VASP 6.6.1 calculations with r2SCAN+rVV10 give the densities of states near the Fermi level of the 13 crystals that contain rhenium listed here. The underlying crystal structures were obtained by relaxation with PBE+D3(BJ). Mean atomic masses derive from the chemical formulas, not from the calculations.

| crystal | structure | mean atomic mass (u) | DOS within 0.2 eV of the Fermi level (states/eV per atom) |
|---|---|---|---|
| ReMoS4 | Pm | 68.40 | 0.449 |
| ReMoS4 | Cm | 68.40 | 0.424 |
| VReSe2S2 | P3m1 | 76.54 | 0.850 |
| NbReTeS3 | P3m1 | 83.82 | 0.581 |
| HfReSeS3 | P3m1 | 89.98 | 0.439 |
| NbReSe3S | P3m1 | 91.35 | 0.697 |
| VReSe4 | P-6m2 | 92.17 | 0.532 |
| HfReSe2S2 | P3m1 | 97.79 | 0.496 |
| NbReSe4 | P-6m2 | 99.17 | 0.742 |
| ReMoTe2S2 | P-6m2 | 100.25 | 0.309 |
| ReSnSe4 | P-6m2 | 103.47 | 0.429 |
| TaReSe4 | P-6m2 | 113.84 | 0.720 |
| ReWTe3Se | P3m1 | 138.64 | 0.528 |

Sorting by density of states near the Fermi level reveals no consistent pattern in the mean atomic mass. The density of states near the Fermi level ranges from 0.309 states/eV per atom for ReMoTe2S2 to 0.850 states/eV per atom for VReSe2S2. ReMoS4 (Cm) and ReSnSe4 have nearly the same density of states near the Fermi level (0.424 states/eV per atom and 0.429 states/eV per atom) but clearly different mean atomic masses (68.40 u and 103.47 u). Crystals that contain molybdenum (3 in total) average 0.394 states/eV per atom in density of states near the Fermi level, the others 0.601 states/eV per atom.